Calculated density and maximum zone-centre phonon frequency without LO shift of crystals of space group P6_3mc

I calculated the density and maximum zone-centre phonon frequency without LO shift of 9 crystals of space group P6_3mc with PBEsol, using GPAW 26.7.0, and collected the results in the following table. Do not count the mean atomic mass among the results. You can work it out from the formula.

<table>
<tr><th>crystal</th><th>density (g/cm³)</th><th>mean atomic mass (u)</th><th>max. phonon at Γ, no LO shift (cm⁻¹)</th></tr>
<tr><td>KHgAs</td><td>5.33</td><td>104.9</td><td>146</td></tr>
<tr><td>WC</td><td>13.07</td><td>97.9</td><td>721</td></tr>
<tr><td>SnC</td><td>6.85</td><td>65.4</td><td>650</td></tr>
<tr><td>VInC2</td><td>5.78</td><td>47.4</td><td>886</td></tr>
<tr><td>GeC</td><td>5.86</td><td>42.3</td><td>780</td></tr>
<tr><td>NbBC2</td><td>5.28</td><td>31.9</td><td>846</td></tr>
<tr><td>VAlC2</td><td>3.66</td><td>25.5</td><td>843</td></tr>
<tr><td>VBC2</td><td>4.05</td><td>21.4</td><td>783</td></tr>
<tr><td>SiC</td><td>3.20</td><td>20.0</td><td>908</td></tr>
</table>

- In this set, SiC has the highest maximum zone-centre phonon frequency without LO shift: 908 cm⁻¹. KHgAs lies at the other end, with 146 cm⁻¹.
- Now compare mean atomic mass and maximum zone-centre phonon frequency without LO shift. Crystals with a higher mean atomic mass mostly have a lower maximum zone-centre phonon frequency without LO shift. This is a tendency, not a strict rule.
- The trend does not hold for every pair. Compare VInC2 with VBC2. The mean atomic mass of VInC2 is 47.4 u, that of VBC2 is 21.4 u. But the maximum zone-centre phonon frequency without LO shift of VInC2 is higher, at 886 cm⁻¹ against 783 cm⁻¹.
- Now follow one group of the periodic table: SiC 908 cm⁻¹, GeC 780 cm⁻¹, SnC 650 cm⁻¹. Only one element changes, moving down the group. The maximum zone-centre phonon frequency without LO shift falls at each step.